We calculated the maximum atomic spin moment, gap between filled and empty levels, change in volume per atom and distance to the site's neighbours of 10 point defects in crystals that contain zirconium with PBEsol, using the unnamed code. The results are summarized in the table.

```
crystal       crystal structure                      defect  max. spin moment of an atom (μB)  gap between filled and empty levels (eV)  change in volume (%)  mean distance to neighbours (Å)
Zr3TiO8                   P-43m                     12.5% N                               0.5                                      0.00                  1.11                             1.89
ZrP2S6                   P4_2/m  Pb-doped, cell of 36 atoms                               0.3                                      0.36                  6.48                             2.60
Zr2HfGeO8                    Pm  Ga-doped, cell of 24 atoms                               0.3                                      0.04                 -3.17                             1.93
Ba4Zr3O10                I4/mmm  Cs-doped, cell of 34 atoms                               0.2                                      0.00                  1.22                             2.97
ZrZnN2                     P3m1  Si-doped, cell of 36 atoms                               0.2                                      0.17                  2.77                             2.50
ZrTiPb2O6                  P4mm  Sb-doped, cell of 40 atoms                               0.2                                      0.00                  0.84                             1.93
BaZr2SnO6                  Pmm2  Au-doped, cell of 40 atoms                               0.2                                      0.18                  0.85                             2.33
ZrSiO4                   I4_1/a  Sb-doped, cell of 48 atoms                               0.2                                      0.10                  2.90                             1.97
ZrTiO4                     C2/m  Nb-doped, cell of 36 atoms                               0.1                                      0.00                  1.26                             1.97
Zr3Ti2Pb5O15                 Cm  Al-doped, cell of 25 atoms                               0.1                                      0.42                 -0.63                             1.85
```

There is no clear connection between the gap between filled and empty levels and the maximum atomic spin moment of these crystals.